The distance to the site's neighbours and change in volume per atom given here for 9 iron-doped crystals that contain arsenic are computed values. They come from PBE calculations carried out with VASP 6.6.1.

```
crystal      crystal structure                      defect  mean distance to neighbours (Å)  change in volume (%)
GaIn3As4                   R3m  Fe-doped, cell of 32 atoms                            2.488                -0.560
Al3In3As5P                P3m1  Fe-doped, cell of 36 atoms                            2.455                -0.373
Al2Ga2InAs5               Imm2  Fe-doped, cell of 30 atoms                            2.429                -0.441
Ga3InAs4                   R3m  Fe-doped, cell of 32 atoms                            2.426                -0.700
AlGa3InAs5                 R3m  Fe-doped, cell of 30 atoms                            2.417                -0.760
Ga5SbAs2P2                 R3m  Fe-doped, cell of 30 atoms                            2.410                -1.334
Al3As2P                   P3m1  Fe-doped, cell of 24 atoms                            2.401                -0.512
AlGa5As5P                   Pm  Fe-doped, cell of 24 atoms                            2.382                -1.003
Al2Ga2AsN3                P3m1  Fe-doped, cell of 32 atoms                            2.072                -0.938
```

Of all crystals listed, Fe-doped GaIn3As4 has the largest distance to the site's neighbours (2.488 Å). Fe-doped Al2Ga2AsN3 has the smallest distance to the site's neighbours (2.072 Å). Crystals with a larger distance to the site's neighbours tend to have a larger change in volume per atom. The trend is not strict.

Fe-doped GaIn3As4 and Fe-doped Al2Ga2InAs5 run against this trend. Fe-doped GaIn3As4 has the larger distance to the site's neighbours (2.488 Å against 2.429 Å). Yet its change in volume per atom is smaller, at -0.560 % against -0.441 %. The tendency also fails for Fe-doped Ga3InAs4 compared with Fe-doped Al3As2P. The distance to the site's neighbours is 2.426 Å for Fe-doped Ga3InAs4 and 2.401 Å for Fe-doped Al3As2P, so Fe-doped Ga3InAs4 has the larger distance to the site's neighbours. The change in volume per atom is -0.700 % for Fe-doped Ga3InAs4 and -0.512 % for Fe-doped Al3As2P, so that of Fe-doped Ga3InAs4 is smaller. In distance to the site's neighbours, Fe-doped Ga5SbAs2P2 and Fe-doped Al3As2P are almost the same, with 2.410 Å and 2.401 Å. In change in volume per atom, they differ markedly, with -1.334 % and -0.512 %. The 5 crystals that contain indium have a mean distance to the site's neighbours of 2.443 Å. For the others, the mean is 2.316 Å.